Listed here are 13 point defects in crystals that contain rubidium together with their gap between filled and empty levels and maximum shift of a host atom. All values were obtained from PBE calculations carried out in GPAW 26.7.0.

<table>
<tr><th>crystal</th><th>crystal structure</th><th>defect</th><th>gap between filled and empty levels (eV)</th><th>max. shift of a host atom (Å)</th></tr>
<tr><td>Cs3RbCl4</td><td>Cmmm</td><td>Rb-on-Cs antisite (site 2 of 2), cell of 32 atoms</td><td>4.92</td><td>0.054</td></tr>
<tr><td>CsRbGa2S4</td><td>C2</td><td>Rb-on-Cs antisite, cell of 32 atoms</td><td>2.88</td><td>0.106</td></tr>
<tr><td>RbLuS2</td><td>R-3m</td><td>S interstitial, cell of 29 atoms</td><td>2.42</td><td>1.034</td></tr>
<tr><td>Rb2TeCl6</td><td>Fm-3m</td><td>Cl interstitial, cell of 37 atoms</td><td>0.80</td><td>2.156</td></tr>
<tr><td>Rb2S</td><td>antifluorite</td><td>S vacancy, cell of 23 atoms</td><td>0.60</td><td>0.123</td></tr>
<tr><td>Rb2CaSnCl6</td><td>R3</td><td>Rb vacancy (site 1 of 2), cell of 29 atoms</td><td>0.23</td><td>0.266</td></tr>
<tr><td>RbF</td><td>rock salt</td><td>F vacancy, cell of 31 atoms</td><td>0.07</td><td>0.090</td></tr>
<tr><td>Rb3Mn2Cl7</td><td>I4/mmm</td><td>Mn interstitial, cell of 25 atoms</td><td>0.00</td><td>1.179</td></tr>
<tr><td>CsRbI2</td><td>R-3m</td><td>Rb vacancy, cell of 27 atoms</td><td>0.00</td><td>0.276</td></tr>
<tr><td>RbKH2</td><td>R-3m</td><td>Rb vacancy, cell of 27 atoms</td><td>0.00</td><td>0.242</td></tr>
<tr><td>RbYS2</td><td>R-3m</td><td>Rb vacancy, cell of 27 atoms</td><td>0.00</td><td>0.124</td></tr>
<tr><td>Rb2SnF6</td><td>P-3</td><td>Rb vacancy, cell of 26 atoms</td><td>0.00</td><td>0.236</td></tr>
<tr><td>CsRbZrCl6</td><td>F-43m</td><td>Rb vacancy, cell of 35 atoms</td><td>0.00</td><td>0.097</td></tr>
</table>

Within this set, the gap between filled and empty levels does not follow the maximum shift of a host atom in any recognizable way. The 4 crystals that contain caesium have a mean gap between filled and empty levels of 1.95 eV, compared with 0.46 eV for the rest.